The table below lists the band gaps of 16 crystals that contain sulfur, as I calculated them with WC in FLEUR. I had relaxed the crystal structures with r2SCAN before these calculations. I did not calculate the mean atomic mass. It follows directly from the formula of each crystal.

| crystal | structure | mean atomic mass (u) | band gap (eV) |
|---|---|---|---|
| Pb5Te2SeS2 | I4mm | 143.4 | 0.58 |
| Pb2SeS | R-3m | 131.4 | 0.30 |
| PbS | rock salt | 119.6 | 0.31 |
| Pt4SeS3 | Pm-3m | 119.4 | 0.00 |
| HgS | rock salt | 116.3 | 0.00 |
| ZnHgTeS | P3m1 | 106.4 | 0.00 |
| Lu2CdS4 | spinel | 84.4 | 0.99 |
| InS | Pnnm | 73.4 | 1.32 |
| Al2TeS | P4/mmm | 53.4 | 0.00 |
| Na2V3TeS6 | P-62m | 43.2 | 0.00 |
| NaLiY2S4 | C2/m | 42.0 | 2.07 |
| VS | WC type | 41.5 | 0.00 |
| TiS2 | I4_1/amd | 37.3 | 0.00 |
| MgS2 | P6_3/mmc | 29.5 | 0.87 |
| Al2CS | P-4m2 | 24.5 | 0.35 |
| LiS | P6_3/mmc | 19.5 | 0.95 |

With a mean atomic mass of 42.0 u for NaLiY2S4 and 41.5 u for VS, the two are close in mean atomic mass. Their band gap, however, is 2.07 eV and 0.00 eV. Knowing the mean atomic mass of a crystal in this table tells little about its band gap.

Calculations of this kind do not show whether all of these crystals can be made, and some of them exist only on paper.